Calculated volume per atom and minimum direct gap for 8 crystals that contain zinc are tabulated here. Method: PBEsol, program: CP2K 2026.2.

| crystal | volume per atom (Å³) | minimum direct gap (eV) |
|---|---|---|
| HfZnO3 (R3c) | 11.37 | 3.499 |
| HfZn2SiO6 (R3) | 9.94 | 3.342 |
| ZnGeO2 (Cmc2_1) | 11.84 | 1.937 |
| ZnSnP2 (I-42d) | 22.86 | 0.696 |
| ZnGa2SnN4 (I-42m) | 12.63 | 0.635 |
| ZnTe (P6_422) | 25.82 | 0.373 |
| Zn2SeO (P-4m2) | 16.47 | 0.277 |
| Zn3Te2S (P3m1) | 25.43 | 0.191 |

The minimum direct gap tends to fall as the volume per atom rises, with some exceptions. HfZnO3 and HfZn2SiO6 run against this: HfZnO3 has the larger volume per atom (11.37 Å³ against 9.94 Å³), yet its minimum direct gap is larger, 3.499 eV against 3.342 eV. The minimum direct gap ranges from 0.191 eV for Zn3Te2S to 3.499 eV for HfZnO3.